**Maximum zone-centre phonon frequency without LO shift and Debye temperature of crystals that contain niobium**

We look at 10 crystals that contain niobium. The table gives their maximum zone-centre phonon frequency without LO shift and Debye temperature. The values were calculated in VASP 6.6.1 with PBEsol.

| crystal | max. phonon at Γ, no LO shift (cm⁻¹) | elastic Debye temperature (K) |
|---|---|---|
| NbTlPt (half-Heusler) | 180.6 | 247.90 |
| Nb3Os (Pm-3n) | 307.1 | 375.40 |
| Nb3Ir (Pm-3n) | 294.9 | 397.33 |
| NbAl (Cmmm) | 321.3 | 458.74 |
| NbAlRh2 (P4/mmm) | 342.5 | 476.33 |
| TiNbAl2Ru4 (P4/mmm) | 366.8 | 487.86 |
| ScNbO4 (P2/c) | 808.0 | 543.11 |
| Na2TaNbO6 (P4/mmm) | 882.4 | 641.93 |
| TiNbNO3 (P2_1) | 795.4 | 685.84 |
| TiNbN2 (Pmm2) | 581.1 | 792.99 |

Of all the crystals, Na2TaNbO6 has the highest maximum zone-centre phonon frequency without LO shift. It is 882.4 cm⁻¹. At the other end stands NbTlPt, with 180.6 cm⁻¹. As a rule, the Debye temperature is higher in the crystals whose maximum zone-centre phonon frequency without LO shift is higher. The rule is not strict. Compare ScNbO4 and TiNbN2. The maximum zone-centre phonon frequency without LO shift is higher for ScNbO4, 808.0 cm⁻¹ against 581.1 cm⁻¹. Still, the Debye temperature of ScNbO4 is lower, 543.11 K against 792.99 K.